Crystals of space group I4/mmm: calculated elastic constant C11, lattice parameter a and elastic constant C33

For 14 crystals of space group I4/mmm, we calculated the elastic constant C11, lattice parameter a and elastic constant C33 with LDA, using CP2K, and the results are collected in the table below. No calculation is needed for the mean atomic mass, which follows from the formula of each crystal.

```
crystal    C11 (GPa)  a (Å)  mean atomic mass (u)  C33 (GPa)
Ca4Bi2O          111  4.645                    85       95.7
YSc2InN4         369  4.603                    44      363.2
Ca4Sb2O          120  4.598                    60      104.1
YSc2GaN4         355  4.565                    38      403.7
Ca4As2O          148  4.466                    47      127.1
Ca4P2O           157  4.426                    34      137.6
Ca                17  4.415                    40       24.0
Pb3SeS2          109  4.155                   127      159.8
SnPb2SeS2        109  4.123                   113      159.7
Ge3Te2S          119  4.048                    84      163.5
Bi2SeO2          170  3.868                   106      134.1
Sc2SeO2          262  3.548                    40      200.8
VCo2Si2          301  3.499                    45      377.3
In                53  3.401                   115       55.2
```

Crystals with a higher elastic constant C33 tend to have a higher elastic constant C11 as well. Compare Pb3SeS2 with Ca4As2O. The elastic constant C33 is higher for Pb3SeS2 (159.8 GPa against 127.1 GPa), but the elastic constant C11 of Pb3SeS2 is lower (109 GPa against 148 GPa). Another case that runs against the trend involves Ge3Te2S and Bi2SeO2. Although the elastic constant C33 of Ge3Te2S is higher (163.5 GPa versus 134.1 GPa), its elastic constant C11 (119 GPa) is lower than that of Bi2SeO2 (170 GPa).